# Elastic constant C33, isotopically pure lattice thermal conductivity at 300 K and elastic constant C13 across crystals of space group P3m1 that contain phosphorus

For each of 13 crystals of space group P3m1 that contain phosphorus, the table shows the elastic constant C33, isotopically pure lattice thermal conductivity at 300 K and elastic constant C13. These are calculated values (PET-OMAD-S, UPET).

```
crystal      C33 (GPa)  lattice thermal conductivity at 300 K, single isotopes (W/(m K))  C13 (GPa)
AlGa3P4         165.12                                                                50      36.90
Al2GaP3         156.76                                                                44      43.44
GaAlP2          164.95                                                                44      39.11
AlIn3P4         132.77                                                                30      39.66
Al2Ga4As3P3     152.30                                                                30      31.86
AlIn2P3         132.23                                                                29      40.76
InBSbP          187.13                                                                25      34.09
Al6SbAs4P       132.83                                                                24      36.40
Al6Sb2AsP3      132.62                                                                20      38.54
Ga6Sb2AsP3      129.34                                                                14      34.41
Ga2In4As3P3     119.50                                                                13      34.67
Al2Ga4Sb3P3     132.06                                                                12      32.88
In6Sb2AsP3       97.19                                                                 6      32.88
```

Ordering the crystals by rising isotopically pure lattice thermal conductivity at 300 K puts them roughly in order of rising elastic constant C33 too. Al2GaP3 and InBSbP run the other way. The isotopically pure lattice thermal conductivity at 300 K of Al2GaP3, at 44 W/(m K), is higher than the 25 W/(m K) of InBSbP, yet the elastic constant C33 of Al2GaP3 is lower, at 156.76 GPa against 187.13 GPa.

The mean isotopically pure lattice thermal conductivity at 300 K is 17 W/(m K) among the 6 crystals that contain antimony and 34 W/(m K) among the others. The isotopically pure lattice thermal conductivity at 300 K is highest for AlGa3P4 (50 W/(m K)) and lowest for In6Sb2AsP3 (6 W/(m K)). Along Al6Sb2AsP3 20 W/(m K), Ga6Sb2AsP3 14 W/(m K), In6Sb2AsP3 6 W/(m K), where only one element changes down its group, the isotopically pure lattice thermal conductivity at 300 K drops step by step.